We used Quantum ESPRESSO 7.5 with PBEsol to calculate the maximum atomic spin moment, change in volume per atom, maximum gap near the Fermi level and distance to the site's neighbours of 10 vanadium-doped crystals. The table shows what came out.

```
crystal    crystal structure                                                             defect  max. spin moment of an atom (μB)  change in volume (%)  max. gap near the Fermi level (eV)  mean distance to neighbours (Å)
ZrSiO4                I4_1/a                                          V-doped, cell of 24 atoms                              0.87                -3.279                                 1.2                            2.108
TlAgGeF6               F-43m                                          V-doped, cell of 36 atoms                              0.78                 0.132                                 1.5                            1.852
BaTiO3                   R3m  V-doped, +1% biaxial strain in the (0001) plane, cell of 35 atoms                              0.59                -0.473                                 1.6                            1.857
Si3Ge3N8                  Cc                                          V-doped, cell of 28 atoms                              0.71                 0.548                                 1.7                            1.855
Ba2HfTiO6              Fm-3m                                          V-doped, cell of 40 atoms                              0.71                -0.577                                 1.7                            1.957
SrHf2PbO6              I-42m                                          V-doped, cell of 40 atoms                              0.76                -1.974                                 1.9                            1.961
TiO2                    Pbcn                                          V-doped, cell of 24 atoms                              0.63                -0.388                                 1.9                            1.933
MgMoO4                  P2/c                                          V-doped, cell of 24 atoms                              0.18                -1.174                                 2.4                            1.785
Li2ZrWO6                  R3                                          V-doped, cell of 40 atoms                              0.19                -0.756                                 2.6                            1.895
CaWO4                 I4_1/a                                          V-doped, cell of 24 atoms                              0.14                -1.012                                 3.5                            1.727
```

When we compare the maximum gap near the Fermi level with the maximum atomic spin moment, we see that a larger maximum gap near the Fermi level usually comes with a smaller maximum atomic spin moment. One case that goes against this is V-doped SrHf2PbO6 compared with V-doped BaTiO3. With a maximum gap near the Fermi level of 1.9 eV against 1.6 eV, V-doped SrHf2PbO6 has the larger maximum gap near the Fermi level, but its maximum atomic spin moment of 0.76 μB is larger than the 0.59 μB of V-doped BaTiO3. The maximum atomic spin moment ranges from 0.14 μB for V-doped CaWO4 up to 0.87 μB for V-doped ZrSiO4.